# Band gap and effective electron mass of crystals of space group R3 from calculation

The table lists the band gap and effective electron mass of 6 crystals of space group R3, calculated with LDA in FLEUR. All structures used here were relaxed beforehand with PBE. Unlike the other columns, the mean atomic mass is derived from the formula rather than calculated.

```json
[
  {"crystal": "Al3InO6", "band gap (eV)": 3.4, "electron mass (mₑ)": 0.353, "mean atomic mass (u)": 29.18},
  {"crystal": "Lu2AlGaO6", "band gap (eV)": 3.9, "electron mass (mₑ)": 0.370, "mean atomic mass (u)": 54.26},
  {"crystal": "ScAl2BiO6", "band gap (eV)": 2.9, "electron mass (mₑ)": 0.624, "mean atomic mass (u)": 40.39},
  {"crystal": "CaCdSn2O6", "band gap (eV)": 1.6, "electron mass (mₑ)": 0.241, "mean atomic mass (u)": 48.59},
  {"crystal": "MgZnSn2O6", "band gap (eV)": 1.7, "electron mass (mₑ)": 0.222, "mean atomic mass (u)": 42.31},
  {"crystal": "AlIn3O6", "band gap (eV)": 1.5, "electron mass (mₑ)": 0.189, "mean atomic mass (u)": 46.74}
]
```

ScAl2BiO6 has the largest effective electron mass in the table, and AlIn3O6 has the smallest effective electron mass. A larger effective electron mass is, in most cases, accompanied by a larger band gap. Compared with Al3InO6, ScAl2BiO6 has a larger effective electron mass (0.624 mₑ against 0.353 mₑ) but a smaller band gap (2.9 eV against 3.4 eV), contrary to the trend.